Table of maximum atomic spin moments: crystals that contain titanium

Below are calculated values of the maximum atomic spin moments for 9 crystals that contain titanium. The method throughout was PBE, run in VASP. Before these calculations, all structures were relaxed with PBEsol. Mean atomic masses are worked out from the formulae alone and are not part of the computed results.

```
crystal	structure	mean atomic mass (u)	max. spin moment of an atom (μB)
Ti3Ta3C4	P3m1	73.4	0.3
Ti3VO8	Immm	26.9	0.9
KTiSeO	Pmm2	45.5	0.8
LiTiCo6C2	P4/mmm	43.2	0.6
NaTiNCl	R3m	30.1	0.8
Ti2TaVO8	Cmm2	38.0	1.5
Ti4NiRu5	P4/mmm	75.6	0.6
Ti2MnSnO6	R3	36.5	4.4
ZrTi2VS8	P2/m	41.2	0.9
```

For maximum atomic spin moment, the extremes are Ti2MnSnO6 at 4.4 μB and Ti3Ta3C4 at 0.3 μB, the former being the largest and the latter the smallest in the set. Mean atomic mass and maximum atomic spin moment broadly run against each other here: a higher mean atomic mass usually comes with a smaller maximum atomic spin moment. Ti2TaVO8 goes against this: its mean atomic mass is higher than that of NaTiNCl (38.0 u against 30.1 u), yet its maximum atomic spin moment is larger (1.5 μB against 0.8 μB). Averaged over the 4 crystals that contain oxygen, the maximum atomic spin moment is 1.9 μB. For the remainder the average is 0.6 μB.